### Computed effective hole mass and effective electron mass across crystals of three elements

The table below lists effective hole mass and effective electron mass for 6 crystals of three elements. All values were calculated with PBEsol+D3 in GPAW 26.7.0. The geometries used here come from earlier relaxations with PBE+D3(BJ).

```
crystal          hole mass (mₑ)  electron mass (mₑ)
In2SeS (P-3m1)              0.1                 0.1
GaInS2 (R3m)                0.3                 0.1
GaInS2 (P-6m2)              0.3                 0.2
CdSnO2 (P4mm)               0.7                 0.4
LiAuI4 (P2_1/c)             1.2                 0.6
AlBN2 (P-3m1)               2.4                 0.8
```

For the 3 crystals that contain indium, the effective electron mass averages 0.1 mₑ. The other crystals average 0.6 mₑ. Crystals with a larger effective hole mass tend to have a larger effective electron mass as well.